## Crystals that contain selenium: volume per atom, Debye temperature and minimum optical phonon frequency

The following 16 crystals that contain selenium were calculated with MACE-MPA-0+D3(BJ) in MACE 0.3.16, and the table reports their volume per atom, Debye temperature and minimum optical phonon frequency.

```
crystal       structure  volume per atom (Å³)  elastic Debye temperature (K)  min. optical phonon at Γ (cm⁻¹)
ZnSe3C             R-3c                20.384                         214.14                              −31
Cd4HgSe5         P6_3mc                29.115                         149.88                               11
Bi5Sb3Se12           Pm                27.704                         153.74                               15
Be3Cd3Se5S         P3m1                21.842                         175.27                               15
Hg3SeS2            P3m1                27.251                         136.11                               17
Ag2HgSiTe3Se         Cm                29.587                         135.01                               18
Zn3Cd5Se8            Cm                26.417                         188.15                               25
AlGaIn2Se6           Cm                24.268                         216.20                               33
ScAl2InSe6           Cm                23.678                         244.64                               40
Mg3Zn2Se5        I4/mmm                19.345                         364.20                               40
InSb3Te4Se2          Cm                29.592                         157.79                               41
ZnSe           wurtzite                22.920                         262.69                               53
AlGaSe3             R32                20.733                         268.43                               54
LiSbSe2              Cm                22.736                         221.16                               58
Sc2Se3             C2/m                23.358                         288.12                               58
SrCa2Se3          P-3m1                27.018                         312.72                               84
```

Of all entries, Mg3Zn2Se5 shows the highest Debye temperature (364.20 K). At the other end stands Ag2HgSiTe3Se, with 135.01 K. There is a general tendency for the Debye temperature to increase along with the minimum optical phonon frequency, with some departures from it. One departure concerns Ag2HgSiTe3Se and ZnSe3C. The minimum optical phonon frequency is 18 cm⁻¹ for Ag2HgSiTe3Se and −31 cm⁻¹ for ZnSe3C, while the Debye temperature is 135.01 K and 214.14 K respectively, so the Debye temperature of Ag2HgSiTe3Se is lower despite the higher minimum optical phonon frequency. Of the crystals in the table, 3 contain mercury. Their mean Debye temperature is 140.33 K, while that of the rest is 235.94 K. Any negative frequency listed in the table above represents an imaginary mode. Its presence means that the structure, as given, is not stable.